## Calculated band gaps of crystals that contain oxygen

Calculations with HSE06 in PySCF gave band gaps for 12 crystals that contain oxygen. The results are listed below. These calculations start from structures relaxed with another method, PBEsol. The mean atomic mass is not a calculated result. It follows from the formula.

| crystal | structure | mean atomic mass (u) | band gap (eV) |
|---|---|---|---|
| Sr3SnO | Pm-3m | 79.51 | 0.0 |
| HfGeO4 | P-4m2 | 52.52 | 2.5 |
| BaSrO4 | Amm2 | 48.16 | 4.1 |
| SiO2 | P4_2/mnm | 20.03 | 7.3 |
| ScInCu2O4 | P-3m1 | 43.86 | 1.5 |
| BNO4 | I-4 | 14.80 | 8.8 |
| K2BaGeO4 | I-4 | 44.02 | 4.4 |
| SiGeN2O | Cm | 28.95 | 5.3 |
| Tl3SbO3 | R3m | 111.84 | 1.7 |
| GeSnO4 | Cmmm | 42.56 | 2.5 |
| CaO | rock salt | 28.04 | 5.2 |
| TiO2 | rutile | 26.62 | 3.2 |

A larger band gap mostly goes with a lower mean atomic mass. Compare HfGeO4 and ScInCu2O4. For HfGeO4, the band gap is 2.5 eV, for ScInCu2O4 it is 1.5 eV. So the band gap of HfGeO4 is larger. But the mean atomic mass of HfGeO4, 52.52 u, is higher than that of ScInCu2O4, 43.86 u.